# Computed defect formation energy and gap between filled and empty levels for selected point defects in crystals that contain cadmium

The values in the table were not taken from experiment but calculated with r2SCAN in VASP: they gave the defect formation energy and gap between filled and empty levels of 19 point defects in crystals that contain cadmium.

| crystal | crystal structure | defect | defect formation energy (eV) | gap between filled and empty levels (eV) |
|---|---|---|---|---|
| CdHgSeS | R3m | F interstitial, cell of 29 atoms | −1.772 | 0.00 |
| Zn5CdTeSe5 | Cm | Te-on-Zn antisite (site 2 of 5), cell of 36 atoms | 3.578 | 0.71 |
| Ti2ZnCdO6 | R3 | Zn vacancy, cell of 39 atoms | 6.447 | 0.00 |
| CdS | wurtzite | S interstitial, cell of 37 atoms | 3.131 | 1.14 |
| Cd2SeS | P3m1 | S vacancy (site 3 of 3), cell of 35 atoms | 3.082 | 1.34 |
| MgZn3Cd2O6 | Cm | O vacancy (site 1 of 6), cell of 35 atoms | 2.543 | 1.83 |
| MgCd5S6 | P3m1 | Cd-on-Mg antisite, cell of 48 atoms | 1.690 | 1.80 |
| Al2CdSe4 | I-4 | Al vacancy (site 1 of 2), cell of 34 atoms | 4.658 | 0.74 |
| CdAg2GeTe4 | I-4 | Ag vacancy (site 1 of 2), cell of 31 atoms | 0.658 | 0.00 |
| Cd6TeSe3S2 | Pm | Cd interstitial, cell of 25 atoms | 2.593 | 0.00 |
| Zn2CdO3 | P6_3mc | O vacancy (next to 3 Cd and 1 Zn), cell of 47 atoms | 2.214 | 0.54 |
| ZnAl3GaCdO8 | R3m | Al vacancy, cell of 27 atoms | 12.128 | 0.00 |
| ZnCd2S3 | Imm2 | Cd-on-Zn antisite, cell of 30 atoms | 0.398 | 1.76 |
| Mg2ZnCdO4 | P4/mmm | Cd-on-Zn antisite, cell of 32 atoms | 0.679 | 0.98 |
| Cd3As2 | P4_2/nmc | Cd vacancy (site 1 of 3), cell of 39 atoms | 1.056 | 0.00 |
| Cd5HgS6 | P3m1 | Hg-on-Cd antisite (site 4 of 5), cell of 36 atoms | 1.231 | 0.99 |
| KCdSb | P4/nmm | K vacancy, cell of 23 atoms | 1.785 | 0.00 |
| ZnCd2HgTe4 | P3m1 | Hg-on-Cd antisite (site 2 of 2), cell of 32 atoms | 0.767 | 0.55 |
| Mg3Zn2CdSe6 | P3m1 | Se vacancy (site 2 of 6), cell of 35 atoms | 4.181 | 1.85 |

At one end of the range stood the Al vacancy in ZnAl3GaCdO8, with a defect formation energy of 12.128 eV, the highest defect formation energy in the table. At the other end stood the F interstitial in CdHgSeS, with −1.772 eV. In this table, the defect formation energy and the gap between filled and empty levels showed no clear relation to each other. All defects were taken as neutral. Their energies referred to atoms exchanged with the pure elements.